Calculated Fermi velocity and density of states near the Fermi level for a set of crystals of space group Cmmm

Using PBEsol within Quantum ESPRESSO, we calculated the Fermi velocity and density of states near the Fermi level of 8 crystals of space group Cmmm. The results are collected in the table. The crystal structures were relaxed beforehand with PBE. The mean atomic mass requires no calculation and is obtained from the chemical formula.

| crystal | mean Fermi velocity (×10⁵ m/s) | mean atomic mass (u) | DOS within 0.2 eV of the Fermi level (states/eV per atom) |
|---|---|---|---|
| Ta3Nb | 4.464 | 159 | 1.4 |
| ZrSi | 4.308 | 60 | 0.5 |
| Ta3W | 4.838 | 182 | 1.1 |
| NbMo | 7.468 | 94 | 0.6 |
| HfSi | 4.985 | 103 | 0.5 |
| TiTa3 | 3.326 | 148 | 1.7 |
| TiSi | 4.168 | 38 | 0.6 |
| AgW | 5.343 | 146 | 0.7 |

With some exceptions, the crystals with a higher density of states near the Fermi level also show a higher mean atomic mass. One departure from the trend concerns TiTa3 and Ta3W: the density of states near the Fermi level of TiTa3 is higher (1.7 states/eV per atom versus 1.1 states/eV per atom), yet its mean atomic mass (148 u) is lower than that of Ta3W (182 u). Crystals that contain tantalum, 3 in number, show a mean density of states near the Fermi level of 1.4 states/eV per atom, whereas the others show a mean of 0.6 states/eV per atom.